Calculated maximum atomic spin moment and formation energy for crystals of space group Pnma

Calculations with r2SCAN in VASP gave the maximum atomic spin moment and formation energy of 11 crystals of space group Pnma, which are collected in the table.

```
crystal,max. spin moment of an atom (μB),formation energy (eV/atom)
Co3C,1.4,0.175
Fe3C,2.5,0.127
Fe3B,2.7,-0.159
VPtSi,1.1,-0.723
CrHO2,2.9,-1.935
VCdO3,1.0,-2.112
FePO4,4.2,-2.126
VO2,1.1,-2.608
LiVPO5,1.0,-2.635
NaTi2O4,0.5,-3.074
YCrO3,2.8,-3.236
```

The highest formation energy in the table is that of Co3C, at 0.175 eV/atom, and the lowest is that of YCrO3, at -3.236 eV/atom. In this table the maximum atomic spin moment and the formation energy show no clear relation.